The table lists band gap and volume per atom for 8 crystals that contain thallium, calculated with PBEsol in the unnamed plane-wave code. The mean atomic mass is not a calculated result. It follows directly from the chemical formula.

```
crystal,mean atomic mass (u),band gap (eV),volume per atom (Å³)
InTlS2 (I222),96,0.2,24.729
TlCl (rock salt),120,2.1,31.753
ScTlTe2 (I4/mcm),126,0.9,31.730
Ga2Tl2Te3Se (Fmm2),126,0.2,28.563
TlIr2Si2 (P-3m1),129,0.0,16.831
Tl3AsSe3 (R3m),132,0.3,27.825
InTlTe (Pnma),149,0.0,29.355
Tl3Au (Pm-3n),203,0.0,25.474
```

In general, where the band gap is larger, the volume per atom is larger too. InTlS2 and InTlTe deviate from this tendency. InTlS2 has the larger band gap of the two (0.2 eV against 0.0 eV), yet its volume per atom is smaller than that of InTlTe (24.729 Å³ against 29.355 Å³). Band gaps calculated with PBEsol are usually smaller than measured ones.